For 9 crystals of four elements, the table gives the volume per atom, elastic constant C13 and formation energy calculated with PET-OMAD-S in UPET. These results do not establish that all of the crystals can be made, and some exist only on paper.

```
crystal,volume per atom (Å³),C13 (GPa),formation energy (eV/atom)
TiW3C2N2 (P3m1),10.12,177,-0.60
Y2Sc2AlN5 (R3m),11.80,89,-1.75
Hf4Ta5VSi6 (P3),16.27,75,-0.69
Hf2Si2PCl (P4mm),16.52,78,-0.93
Ga3InB2P6 (P3m1),17.80,46,-0.10
Al6SbAs4P (P3m1),23.39,36,-0.37
CsGaCuAs2 (P-4m2),26.82,20,-0.20
Cd6Te2SeS3 (P3m1),28.28,37,-0.50
Cs2SrSnCl6 (P4/mmm),34.49,8,-1.90
```

The highest elastic constant C13 in the table belongs to TiW3C2N2 (177 GPa), the lowest to Cs2SrSnCl6 (8 GPa). In most cases, the crystals whose elastic constant C13 is higher have a smaller volume per atom. Against the tendency, Hf2Si2PCl has a higher elastic constant C13 than Hf4Ta5VSi6 (78 GPa against 75 GPa) and still a volume per atom that is larger, 16.52 Å³ against 16.27 Å³.